Table of mean nearest-neighbour distance and density for crystals of space group P-42m

Calculations with PBEsol in GPAW give the mean nearest-neighbour distance and density of 11 crystals of space group P-42m. The table collects the results. Whether all of these crystals can be made is not shown by such calculations. Some of them are purely theoretical.

```
crystal,mean nearest-neighbour distance (Å),density (g/cm³)
Zr3HfO8,2.07,7.3
Zr2HfTiSe8,2.57,6.4
Ag2HgI4,2.80,6.0
Mg2CdCu3Sb4,2.67,5.8
Ga7InSe8,2.63,5.7
In5CuSe8,2.53,5.6
Li2AuAsTe4,2.66,5.6
Mg3Cd3Sb4,2.86,5.1
Ga4SbAs2P,2.45,5.1
Si6GeSn,2.40,3.4
Si14GeC,2.23,2.6
```

Here the mean nearest-neighbour distance does not follow the density in any clear way. Among these crystals, the density of Zr3HfO8 is highest, namely 7.3 g/cm³. That of Si14GeC is lowest, namely 2.6 g/cm³.